This record gives calculated minimum direct gap, ionisation energy and electron affinity for 8 films with (0001) faces that contain oxygen. The calculations were run in GPAW with HSE06@PBE. All calculations used structures previously relaxed at the LDA level.

| crystal | crystal structure | film | minimum direct gap (eV) | ionisation energy (eV) | electron affinity (eV) |
|---|---|---|---|---|---|
| NaLiNb2O6(0001) | – | 9 Å, Na at the surface | 5.692 | 6.023 | 0.5 |
| Al2O3(0001) | R-3c | 8.6 Å | 6.405 | 7.697 | 1.3 |
| Al3GaO6(0001) | – | 9 Å, Ga at the surface | 5.685 | 7.503 | 1.8 |
| MgSnO3(0001) | R-3 | 18.6 Å | 4.825 | 7.281 | 2.5 |
| GaInO3(0001) | R-3 | 14.0 Å | 3.487 | 7.340 | 3.9 |
| CdSnO3(0001) | – | 15 Å, Cd at the surface | 3.115 | 7.523 | 4.4 |
| In2O3(0001) | R-3c | 7.2 Å | 3.153 | 7.728 | 4.6 |
| GeO2(0001) | P3_121 | 9.4 Å | 4.925 | 9.485 | 4.6 |

As a rule, where the minimum direct gap was larger, the electron affinity was smaller. GeO2(0001) and GaInO3(0001) went against this trend. GeO2(0001) had the larger minimum direct gap of the two (4.925 eV against 3.487 eV), yet its electron affinity was larger: 4.6 eV against 3.9 eV. Al2O3(0001) came out with the largest minimum direct gap, 6.405 eV. At the other end, CdSnO3(0001) gave 3.115 eV.